# Computed values of mean nearest-neighbour distance and ionisation energy for films with (11-20) faces that contain oxygen

The following table gives the calculated mean nearest-neighbour distance and ionisation energy of 7 films with (11-20) faces that contain oxygen. The calculations were carried out with PBEsol in VASP 6.6.1.

```
crystal           crystal structure                   film  mean nearest-neighbour distance (Å)  ionisation energy (eV)
La2O3(11-20)                  P-3m1                  9.8 Å                               2.3207                   3.908
Zn2Cd2S3O(11-20)                  –  8 Å, O at the surface                               2.1538                   5.908
YCoO3(11-20)                   R-3c                 10.7 Å                               1.9376                   5.194
KBrO3(11-20)                    R3m                  5.9 Å                               1.8849                   6.659
MgGeO3(11-20)                   R-3                  5.0 Å                               1.8634                   6.881
AlGaO3(11-20)                   R3m                  7.7 Å                               1.8374                   6.785
Al2O3(11-20)                    R3m                  6.0 Å                               1.7813                   6.717
```

The ionisation energy ranges from 3.908 eV for La2O3(11-20) to 6.881 eV for MgGeO3(11-20). As a rule, though not without exceptions, the crystals with the higher ionisation energies are those with the smaller mean nearest-neighbour distances. The tendency does not hold for MgGeO3(11-20) and Al2O3(11-20). Here MgGeO3(11-20) has the higher ionisation energy (6.881 eV, against 6.717 eV for Al2O3(11-20)), but its mean nearest-neighbour distance, 1.8634 Å, is larger than the 1.7813 Å found for Al2O3(11-20).